# Comparison of calcium-doped crystals by change in volume per atom and distance to the site's neighbours

The change in volume per atom and distance to the site's neighbours of 12 calcium-doped crystals follow, all computed in the unnamed plane-wave code with PBEsol.

\begin{tabular}{lrrrr}
\hline
crystal & crystal structure & defect & change in volume (\%) & mean distance to neighbours (Å) \\
\hline
MgIn7 & Fm-3m & Ca-doped, cell of 32 atoms & 0.6 & 3.32 \\
Cu2ZnSnSe4 & I-4 & Ca-doped, cell of 40 atoms & 3.3 & 2.78 \\
SrTiO3 & I4/mcm & Ca-doped, cell of 40 atoms & -0.7 & 2.72 \\
CuInS2 & I-42d & Ca-doped, cell of 32 atoms & 1.0 & 2.64 \\
Cu2ZnSnS4 & I-42m & Ca-doped, cell of 32 atoms & 1.1 & 2.62 \\
YTaO4 & P2/c & Ca-doped, cell of 24 atoms & 0.7 & 2.41 \\
Y3Sc4N7 & C2/m & Ca-doped, cell of 42 atoms & 1.2 & 2.41 \\
Hf3N4 & I-43d & Ca-doped, cell of 28 atoms & 1.2 & 2.41 \\
BaY2O4 & spinel & Ca-doped, cell of 56 atoms & -1.3 & 2.30 \\
LaY3O6 & P3m1 & Ca-doped, cell of 40 atoms & 0.4 & 2.28 \\
Sr2LaRuO6 & R-3 & Ca-doped, cell of 40 atoms & -1.9 & 2.28 \\
LiO & P6\_3/mmc & Ca-doped, cell of 72 atoms & 3.2 & 2.24 \\
\hline
\end{tabular}

Knowing the change in volume per atom of a crystal here says little about its distance to the site's neighbours.